I calculated the mean nearest-neighbour distance and Young's modulus of 9 crystals that contain nitrogen with PBE in VASP, and the table below lists the results.

```
crystal,mean nearest-neighbour distance (Å),Young's modulus (GPa)
HfNF (P-1),2.0693,116.03
Al2PN (R-3m),2.2347,119.37
AlGaIn2N4 (Pm),1.9818,185.44
Sc2BiN3 (Immm),2.2571,246.39
Y2Sc2InN5 (I4/mmm),2.2847,285.46
YSc2AlN4 (Cmmm),2.2162,303.25
Ta2WN3 (P-62m),2.0657,354.64
SiGe5N8 (F-43m),1.8992,412.07
TcN (NiAs type),2.1526,420.64
```

I see no clear relation between the Young's modulus and the mean nearest-neighbour distance in this table.